# The band gap and formation energy of crystals that contain gallium

The band gap and formation energy of 15 crystals that contain gallium are shown below. They were computed with VASP 6.6.1 at the r2SCAN level. The mean atomic mass is not a calculated result. It follows from the chemical formula.

\begin{tabular}{lrrrr}
\hline
crystal & structure & band gap (eV) & formation energy (eV/atom) & mean atomic mass (u) \\
\hline
GaAuTe2 & P-3m1 & 0.00 & -0.0515 & 130.5 \\
AlGa2Cd3Bi3Te3 & Cm & 0.00 & -0.2685 & 126.1 \\
GaIn2Sb3 & Pm & 0.00 & -0.2234 & 110.8 \\
Al2Ga5In3Sb10 & Pm & 0.28 & -0.2215 & 98.2 \\
Al2Ga3InSb4As2 & C2 & 0.00 & 0.0617 & 84.6 \\
GaNiPdAs & Pmn2\_1 & 0.00 & -0.4092 & 77.4 \\
ScZrGa2Ge2 & Amm2 & 0.00 & -0.5710 & 70.1 \\
Ga2Cu & P4/mmm & 0.00 & -0.0775 & 67.7 \\
AlGaIn2As2P2 & Cmm2 & 1.14 & -0.4577 & 67.3 \\
Li2AlGaTe2Se2 & P1 & 2.54 & -0.9760 & 65.5 \\
Mg4GaInAg2S8 & Amm2 & 2.44 & -1.1301 & 47.1 \\
AlGa2PN2 & P3m1 & 0.00 & -0.5082 & 37.6 \\
AlGa3O6 & R3 & 4.14 & -2.4112 & 33.2 \\
Al2Ga2GeO8 & C2/m & 3.76 & -2.5377 & 30.3 \\
GaPO4 & Pnma & 4.62 & -2.3250 & 27.4 \\
\hline
\end{tabular}

The formation energy of Al2Ga3InSb4As2 is 0.0617 eV/atom. This is the highest value in the table. The formation energy of Al2Ga2GeO8 is the lowest, at −2.5377 eV/atom. The table shows a tendency. The higher the formation energy, the higher the mean atomic mass, in most cases. The tendency does not hold for Al2Ga3InSb4As2 and AlGa2Cd3Bi3Te3. The formation energy of Al2Ga3InSb4As2 is higher: 0.0617 eV/atom against −0.2685 eV/atom. But its mean atomic mass is lower: 84.6 u against 126.1 u. Ga2Cu is another exception. Its formation energy of −0.0775 eV/atom is higher than that of GaIn2Sb3 (−0.2234 eV/atom), yet its mean atomic mass of 67.7 u is lower than the 110.8 u of GaIn2Sb3. The table holds 3 crystals that contain oxygen. The mean formation energy is −2.4246 eV/atom for these and −0.4027 eV/atom for the rest.